The minimum direct gap, ionisation energy and electron affinity of 8 films with (10-10) faces were computed at the PBE level with GPAW. The table below gives the results. All structures were taken from prior relaxations with PBEsol.

```
crystal,crystal structure,film,minimum direct gap (eV),ionisation energy (eV),electron affinity (eV)
AlP(10-10),wurtzite,13.4 Å,1.9,5.7,4.0
SiC(10-10),P6_3mc,"5.3 Å, H-capped",3.2,5.1,2.0
Zn3Te2Se(10-10),–,"11 Å, Se at the surface",1.6,5.4,3.8
Ga2SbP(10-10),–,"8 Å, P at the surface",0.8,5.3,4.6
Zn2CdSe3(10-10),P6_3mc,7.1 Å,1.6,5.6,4.0
LiAuF6(10-10),R-3,4.3 Å,0.3,7.4,7.1
GaN(10-10),–,"14 Å, Ga at the surface",1.8,5.7,4.0
Ga2SbAs(10-10),–,"8 Å, As at the surface",0.8,5.1,4.4
```

The minimum direct gap mostly fell as the electron affinity rose across the table. An exception appeared between AlP(10-10) and Zn3Te2Se(10-10). The electron affinity was 4.0 eV for AlP(10-10) and 3.8 eV for Zn3Te2Se(10-10), but the minimum direct gap was 1.9 eV and 1.6 eV, so the minimum direct gap of AlP(10-10) was larger. Of all entries, SiC(10-10) gave the largest minimum direct gap (3.2 eV) and LiAuF6(10-10) the smallest (0.3 eV).